The densities of states near the Fermi level of 9 crystals of space group P4mm are tabulated below. I obtained them from calculations with r2SCAN+rVV10, carried out in VASP. Before these calculations, all structures had been relaxed with rev-vdW-DF2. I derived the mean atomic mass from each formula. It is not an output of the calculations.

<table>
<tr><th>crystal</th><th>DOS within 0.2 eV of the Fermi level (states/eV per atom)</th><th>mean atomic mass (u)</th></tr>
<tr><td>CdSn3O4</td><td>0.06</td><td>66.57</td></tr>
<tr><td>Mg2Zn2Te2SeS</td><td>0.10</td><td>68.20</td></tr>
<tr><td>CoRhSb2O6</td><td>0.24</td><td>50.14</td></tr>
<tr><td>CuSnO2</td><td>0.27</td><td>53.56</td></tr>
<tr><td>CoIrSb2O6</td><td>0.31</td><td>59.07</td></tr>
<tr><td>ZnCdSe2</td><td>0.32</td><td>83.93</td></tr>
<tr><td>Fe2TeSe</td><td>0.63</td><td>79.57</td></tr>
<tr><td>W4PBr</td><td>0.64</td><td>141.04</td></tr>
<tr><td>W4PI</td><td>0.65</td><td>148.87</td></tr>
</table>

In general, a higher density of states near the Fermi level goes with a higher mean atomic mass in this set, with some exceptions. One exception is CoRhSb2O6: its density of states near the Fermi level is higher than that of CdSn3O4 (0.24 states/eV per atom against 0.06 states/eV per atom), yet its mean atomic mass is lower (50.14 u against 66.57 u). CuSnO2 and Mg2Zn2Te2SeS do not follow the tendency either. With 0.27 states/eV per atom against 0.10 states/eV per atom, CuSnO2 has the higher density of states near the Fermi level, but its mean atomic mass is lower, at 53.56 u compared with 68.20 u for Mg2Zn2Te2SeS. I find the highest density of states near the Fermi level for W4PI, 0.65 states/eV per atom, and the lowest density of states near the Fermi level for CdSn3O4, 0.06 states/eV per atom. The 4 crystals that contain oxygen have a mean density of states near the Fermi level of 0.22 states/eV per atom. For the others the mean is 0.47 states/eV per atom.